Distance to the site's neighbours and change in volume per atom in a set of point defects in crystals that contain silver

The table lists 18 point defects in crystals that contain silver. For each, it gives the distance to the site's neighbours and change in volume per atom. All values were calculated with r2SCAN in the unnamed code.

| crystal | crystal structure | defect | mean distance to neighbours (Å) | change in volume (%) |
|---|---|---|---|---|
| ScAgSn | P-62m | Al-doped, cell of 27 atoms | 2.766 | −1.397 |
| CuAg5Sn2 | Pm | 25% Pb | 3.015 | 1.647 |
| Ag | fcc | 12.5% Pd | 2.881 | −2.091 |
| AlAgS2 | P3m1 | Hg-doped, cell of 36 atoms | 2.658 | 2.182 |
| AlAgO2 | P6_3/mmc | 12.5% As | 2.073 | 3.622 |
| AlGaAg2S4 | I-4 | Cd-doped, cell of 40 atoms | 2.510 | 1.148 |
| InAgSe2 | R-3m | Al-doped, cell of 28 atoms | 2.617 | −1.458 |
| AlAgSe2 | I2_12_12_1 | Cd-doped, −1.5% biaxial strain in the (100) plane, cell of 32 atoms | 2.730 | 1.339 |
| CuAgBr2 | P-4m2 | Te-doped, cell of 32 atoms | 2.554 | 0.799 |
| In4CuAg | I422 | Li-doped, cell of 24 atoms | 2.922 | 1.225 |
| Cu3Ag3Sn2 | Pmm2 | 8.33% Cd, −0.75% biaxial strain in the (100) plane | 2.894 | 0.746 |
| In2Ag | I4/mcm | 12.5% Cd | 3.004 | 1.249 |
| Mg2InAgS4 | I-42m | Ga-doped, cell of 40 atoms | 2.432 | 0.347 |
| In3Ag5 | P-3m1 | Pb-doped, cell of 32 atoms | 3.036 | 1.567 |
| Al4CoAg | R-3m | Zn-doped, cell of 24 atoms | 2.583 | 1.835 |
| CdAg2SnSe2S2 | Fmm2 | As-doped, cell of 32 atoms | 2.568 | 0.424 |
| AlAgHg2S4 | I-42m | In-doped, cell of 32 atoms | 2.513 | 0.970 |
| LiAg2Sn | Heusler | Hf-doped, cell of 32 atoms | 2.822 | 0.376 |

The top value of the distance to the site's neighbours belongs to Pb-doped In3Ag5: 3.036 Å. The bottom value belongs to AlAgO2 with 12.5% As: 2.073 Å. The distance to the site's neighbours and the change in volume per atom show no clear relation in this table.